The data cover 12 crystals that contain gallium. Their band gap, formation energy and density were computed in SIESTA at the PBE+D3 level.

```json
[
  {"crystal": "AlGaInSb3", "structure": "Cm", "band gap (eV)": 0.00, "formation energy (eV/atom)": -0.135, "density (g/cm³)": 5.02},
  {"crystal": "Ga3InSb4", "structure": "Amm2", "band gap (eV)": 0.00, "formation energy (eV/atom)": -0.145, "density (g/cm³)": 5.38},
  {"crystal": "AlGa4Sb5", "structure": "I-4", "band gap (eV)": 0.18, "formation energy (eV/atom)": -0.175, "density (g/cm³)": 5.10},
  {"crystal": "Al3GaSb4", "structure": "P-43m", "band gap (eV)": 0.53, "formation energy (eV/atom)": -0.176, "density (g/cm³)": 4.44},
  {"crystal": "GaSe", "structure": "P6_3mc", "band gap (eV)": 0.67, "formation energy (eV/atom)": -0.634, "density (g/cm³)": 4.79},
  {"crystal": "AlGa5N6", "structure": "Cm", "band gap (eV)": 2.15, "formation energy (eV/atom)": -0.826, "density (g/cm³)": 5.53},
  {"crystal": "GaBiO3", "structure": "R-3c", "band gap (eV)": 2.36, "formation energy (eV/atom)": -1.509, "density (g/cm³)": 8.98},
  {"crystal": "AlGaIn2O6", "structure": "R3", "band gap (eV)": 1.85, "formation energy (eV/atom)": -2.020, "density (g/cm³)": 6.39},
  {"crystal": "AlGaO3", "structure": "R-3", "band gap (eV)": 3.72, "formation energy (eV/atom)": -2.461, "density (g/cm³)": 5.13},
  {"crystal": "LaGaO3", "structure": "R-3c", "band gap (eV)": 3.34, "formation energy (eV/atom)": -2.783, "density (g/cm³)": 7.05},
  {"crystal": "LaGaO3", "structure": "Imma", "band gap (eV)": 3.16, "formation energy (eV/atom)": -2.783, "density (g/cm³)": 7.05},
  {"crystal": "Lu2AlGaO6", "structure": "R3", "band gap (eV)": 4.12, "formation energy (eV/atom)": -3.030, "density (g/cm³)": 8.26}
]
```

In most cases, the crystal with the higher formation energy has the lower density. Some pairs break this pattern. Ga3InSb4 and GaSe form an exception. The formation energy of Ga3InSb4 is -0.145 eV/atom, against -0.634 eV/atom for GaSe. The density of Ga3InSb4 is 5.38 g/cm³, which is higher than the 4.79 g/cm³ of GaSe. The highest density in the table belongs to GaBiO3, at 8.98 g/cm³. The lowest belongs to Al3GaSb4, at 4.44 g/cm³.